## Calculated change in volume per atom, distance to the site's neighbours and density of states near the Fermi level of titanium-doped crystals

Table 1 lists the change in volume per atom, distance to the site's neighbours and density of states near the Fermi level of 10 titanium-doped crystals, calculated at the PBEsol level with the unnamed plane-wave code.

```
crystal  crystal structure                      defect  change in volume (%)  mean distance to neighbours (Å)  DOS within 0.4 eV of the Fermi level (states/eV per atom)
V                      bcc  Ti-doped, cell of 32 atoms                   0.8                           2.6235                                                       1.61
V3Pd                 Pm-3n  Ti-doped, cell of 32 atoms                   0.6                           2.7897                                                       1.30
IrO2                rutile  Ti-doped, cell of 24 atoms                   0.1                           1.9553                                                       0.42
Nb3In                Pm-3n  Ti-doped, cell of 32 atoms                  −0.1                           3.0590                                                       1.28
Zr5Ge3            P6_3/mcm  Ti-doped, cell of 32 atoms                  −0.7                           3.2002                                                       0.56
TaNbC2                  Cm  Ti-doped, cell of 24 atoms                  −0.8                           2.2001                                                       0.33
HfRh3           Cu3Au type  Ti-doped, cell of 32 atoms                  −0.9                           2.7079                                                       0.91
Zr3HfC4              Pm-3m  Ti-doped, cell of 32 atoms                  −1.3                           2.2668                                                       0.15
InSb                  Cmcm  Ti-doped, cell of 24 atoms                  −2.6                           3.0662                                                       0.47
LuH2              fluorite  Ti-doped, cell of 24 atoms                  −4.3                           1.9831                                                       0.21
```

The change in volume per atom ranges from −4.3 % for Ti-doped LuH2 to 0.8 % for Ti-doped V. Crystals with a higher density of states near the Fermi level tend to have a larger change in volume per atom as well. For Ti-doped HfRh3 and Ti-doped IrO2, the trend does not hold: the density of states near the Fermi level is 0.91 states/eV per atom for Ti-doped HfRh3 and 0.42 states/eV per atom for Ti-doped IrO2, whereas the change in volume per atom is −0.9 % and 0.1 %, respectively, so the change in volume per atom of Ti-doped HfRh3 is smaller.